For 12 crystals that contain tantalum, we calculated the Young's modulus and longitudinal speed of sound with SevenNet-l3i5, using SevenNet 0.13.0, and the results are collected in the table below.

```
crystal	structure	Young's modulus (GPa)	longitudinal speed of sound (km/s)
ZrTi2TaN4	C2/m	292	7.07
Hf3Ta3Al6C10	P-3m1	290	6.41
TaNb2CN2	I4mm	285	6.45
TaSbO5	C2/m	200	6.68
LiTa2AgO6	R32	182	5.44
K2TaBiO6	Amm2	160	5.22
LaTaGe2O8	I-4m2	156	6.16
LaYTa2O8	C2	155	5.36
Sc2TaNbRu4	P4/mmm	142	5.19
TaNb2In	P2/c	102	4.36
Ta9FeCoS6	P-6	74	3.61
K6TaNbO16	C2	34	3.84
```

The Young's modulus and the longitudinal speed of sound largely move together, so a higher Young's modulus mostly comes with a higher longitudinal speed of sound. Compare Hf3Ta3Al6C10 with TaSbO5. The Young's modulus is higher for Hf3Ta3Al6C10 (290 GPa against 200 GPa), but the longitudinal speed of sound of Hf3Ta3Al6C10 is lower (6.41 km/s against 6.68 km/s). The Young's modulus ranges from 34 GPa for K6TaNbO16 up to 292 GPa for ZrTi2TaN4.